## Computed values for crystals that contain boron: estimated Vickers hardness, density, elastic constant C13 and longitudinal speed of sound

I calculated the estimated Vickers hardness, density, elastic constant C13 and longitudinal speed of sound of 7 crystals that contain boron with PBEsol, using VASP, and put the results in the table below.

```
crystal     structure  estimated Vickers hardness (GPa)  density (g/cm³)  C13 (GPa)  longitudinal speed of sound (km/s)
AlB2N3          I-4m2                                34              3.4      174.6                               13.19
B5As2P3           R3m                                22              4.0       43.4                                9.42
B3AsPN           P3m1                                14              4.1       65.7                                8.64
Al2BSbP2         P3m1                                 8              3.5       43.4                                6.78
Al3B2As3P2        R3m                                 8              3.6       48.8                                6.75
GaBAs2            R3m                                10              5.3       42.0                                5.78
Ga2BSbAs2       I-4m2                                 6              5.5       52.4                                4.89
```

In general, the density goes down as the longitudinal speed of sound goes up. Where the longitudinal speed of sound is higher, the density tends to be lower. It doesn't hold for every pair. For B5As2P3 I get a longitudinal speed of sound of 9.42 km/s and a density of 4.0 g/cm³, for Al2BSbP2 a longitudinal speed of sound of 6.78 km/s and a density of 3.5 g/cm³, so B5As2P3 has the higher longitudinal speed of sound but its density is higher. The mean density is 3.5 g/cm³ among the 3 crystals that contain aluminium, against 4.7 g/cm³ among those that don't.